### Sheets that contain chlorine compared by electron affinity and minimum direct gap

Listed below are 9 sheets that contain chlorine with their electron affinity and minimum direct gap, each worked out in GPAW 26.7.0 with HSE06@PBE. The atomic positions and cell shapes were relaxed in advance, using PBE+D3(BJ).

```
crystal                       form  electron affinity (eV)  minimum direct gap (eV)
ZrSnN2Cl2                 2 layers                     5.3                    2.816
Re3S4Cl                   2 layers                     5.0                    2.163
In2NCl                    2 layers                     4.5                    1.806
LiBiCl4               single layer                     4.3                    4.135
ZnCd2Cl6                  2 layers                     3.7                    5.160
CaCdCl4                   2 layers                     3.7                    5.337
YCl3                  single layer                     2.7                    6.620
CaCl2      turned 180°, Cl over Cl                     1.8                    7.352
BeCl2                     2 layers                     1.2                    7.690
```

As a rule of thumb, the electron affinity tends to be smaller where the minimum direct gap is larger. There are exceptions. ZrSnN2Cl2 goes against this: its minimum direct gap is larger than that of In2NCl (2.816 eV against 1.806 eV), yet its electron affinity is larger (5.3 eV against 4.5 eV). The minimum direct gap ranges from 1.806 eV for In2NCl up to 7.690 eV for BeCl2.